### Crystals of space group P4mm, calculated bulk modulus, Young's modulus and elastic constant C33

Calculated bulk modulus, Young's modulus and elastic constant C33 for 14 crystals of space group P4mm. Method PET-OMAD-S, program UPET 0.3.1.

| crystal | bulk modulus (GPa) | Young's modulus (GPa) | C33 (GPa) |
|---|---|---|---|
| Na2Zn2SiSe | 35.6 | 32 | 53 |
| KNaAl2Ge2 | 23.7 | 39 | 21 |
| KNaMg2As2 | 29.7 | 42 | 45 |
| BaTiAg2Sb4 | 56.2 | 48 | 69 |
| Ca2LaPC | 46.8 | 52 | 50 |
| BaHfAg2Sb4 | 59.9 | 65 | 73 |
| BaZrAg2Sb4 | 59.3 | 69 | 74 |
| TiAlPt2 | 166.5 | 116 | 281 |
| Mg2ZnGeS4 | 74.4 | 117 | 146 |
| YMg2AsC | 75.0 | 128 | 78 |
| Ti2CuAu | 141.2 | 173 | 222 |
| Al3PtRhIr | 199.3 | 199 | 218 |
| Hf3WCN3 | 269.1 | 352 | 587 |
| Zr2Nb2CN3 | 244.8 | 363 | 507 |

Of all entries, Hf3WCN3 has the highest elastic constant C33 and KNaAl2Ge2 the lowest (587 GPa and 21 GPa). Where the elastic constant C33 is higher, the bulk modulus is mostly higher too. Counterexample: elastic constant C33 of Na2Zn2SiSe is higher than that of Ca2LaPC (53 GPa, 50 GPa), yet the bulk modulus of Na2Zn2SiSe is lower (35.6 GPa, 46.8 GPa). 4 crystals contain carbon. Their mean elastic constant C33 is 306 GPa, against 120 GPa for the rest. Elastic constant C33 along the group: BaTiAg2Sb4 69 GPa, BaZrAg2Sb4 74 GPa, BaHfAg2Sb4 73 GPa. Not monotonic.